Calculated band gap and effective electron mass of crystals of space group Imma

For 7 crystals of space group Imma we compute the band gap and effective electron mass with GLLB-SC, using GPAW 26.7.0, and collect the results in the table below. Before these calculations, we relax the crystal structures with r2SCAN. The mean atomic mass does not come from the calculations. It follows directly from the formula.

| crystal | band gap (eV) | electron mass (mₑ) | mean atomic mass (u) |
|---|---|---|---|
| BaPbO3 | 0.4 | 0.401 | 78.5 |
| Hf2GeN4 | 2.4 | 0.395 | 69.4 |
| Cd2SnO4 | 1.9 | 0.244 | 58.2 |
| Zn2SnO4 | 2.8 | 0.269 | 44.8 |
| ZnAlInO4 | 4.2 | 0.319 | 38.7 |
| YAlO3 | 7.8 | 0.812 | 32.8 |
| MgGa2O4 | 5.1 | 0.319 | 32.5 |

Across the table, the band gap and the effective electron mass vary without a recognizable pattern. Among these crystals, YAlO3 has the largest effective electron mass, 0.812 mₑ, and Cd2SnO4 the smallest, 0.244 mₑ.